Density, band gap and volume per atom of crystals that contain arsenic

For 15 crystals that contain arsenic I calculated the density, band gap and volume per atom with WC in GPAW. The results are in the table that follows. Mean atomic mass is fixed by the formula, so it is not a result of these calculations.

| crystal | structure | density (g/cm³) | mean atomic mass (u) | band gap (eV) | volume per atom (Å³) |
|---|---|---|---|---|---|
| Mg3AsP | Pmm2 | 2.608 | 35.8 | 1.2 | 22.8 |
| Ca2MgAsN | P4/mmm | 3.390 | 38.7 | 0.0 | 18.9 |
| Al4As3P | I-42m | 3.386 | 45.5 | 1.2 | 22.3 |
| AlGaAsP | P3m1 | 3.870 | 50.7 | 1.0 | 21.7 |
| AlGaB2As4 | P-42m | 4.818 | 52.3 | 0.6 | 18.0 |
| Ga6AsP5 | P3m1 | 4.277 | 54.0 | 0.9 | 21.0 |
| Ga2AsP | P-4m2 | 4.681 | 61.3 | 0.9 | 21.8 |
| Ga3As2P | I-4m2 | 4.866 | 65.0 | 0.7 | 22.2 |
| Al2InAs3 | P3m1 | 4.435 | 65.6 | 0.8 | 24.6 |
| GaAs | wurtzite | 5.219 | 72.3 | 0.3 | 23.0 |
| AlIn2As3 | P3m1 | 5.067 | 80.2 | 0.2 | 26.3 |
| Nb6As5P | P-62m | 7.857 | 80.3 | 0.0 | 17.0 |
| ZnSnAs2 | I-42d | 5.534 | 83.5 | 0.0 | 25.1 |
| GaInSbAs | Pmm2 | 5.584 | 95.3 | 0.0 | 28.3 |
| In2SbAs | P3m1 | 5.667 | 106.6 | 0.0 | 31.2 |

In general, a higher mean atomic mass goes with a higher density in this set, with some exceptions. I find that Al2InAs3 and AlGaB2As4 break the tendency. Al2InAs3 has the higher mean atomic mass (65.6 u to 52.3 u), while its density, 4.435 g/cm³, is lower than that of AlGaB2As4, 4.818 g/cm³.

Al2InAs3 is the less dense of the two even though its atoms are heavier. The reason is its volume per atom, which is 24.6 Å³ for Al2InAs3 and 18.0 Å³ for AlGaB2As4. A further counterexample is GaInSbAs compared with Nb6As5P. The mean atomic mass of GaInSbAs is higher (95.3 u vs. 80.3 u), while its density of 5.584 g/cm³ is lower than the 7.857 g/cm³ I computed for Nb6As5P. I attribute the lower density of GaInSbAs to volume per atom alone. At 28.3 Å³ against 17.0 Å³ for Nb6As5P, the extra room more than offsets the heavier atoms. AlIn2As3 and Nb6As5P differ little in mean atomic mass (80.2 u versus 80.3 u) and clearly in density (5.067 g/cm³ versus 7.857 g/cm³).

I expect the WC band gaps to be smaller than measured values, as is usual for this method.